Using VASP at the RPBE+U level, the minimum direct gaps were worked out for 8 crystals that contain sulfur, as the table shows. The atomic positions and cells came from an earlier relaxation with PBE. No calculation was needed for the mean atomic mass, which followed from each formula.

```
crystal           minimum direct gap (eV)  mean atomic mass (u)
CdS (R3m)                            1.23                  72.2
Zn3Se2S (P6_3mc)                     1.86                  64.4
NaAgH2S2 (Pccm)                      2.21                  32.8
NaCuH2S2 (Pccm)                      2.39                  25.4
ZnS (R3m)                            2.69                  48.7
KNaH2S2 (Pccm)                       3.25                  21.4
MgS (R3m)                            3.59                  28.2
NaLiH2S2 (Pccm)                      3.67                  16.0
```

Where the mean atomic mass was higher, the minimum direct gap was usually smaller. Not every pair followed this tendency. ZnS had the higher mean atomic mass (48.7 u against 32.8 u for NaAgH2S2), yet its minimum direct gap was larger: 2.69 eV against 2.21 eV. No crystal in the table exceeded the minimum direct gap of NaLiH2S2, which came to 3.67 eV, and none fell below the 1.23 eV of CdS.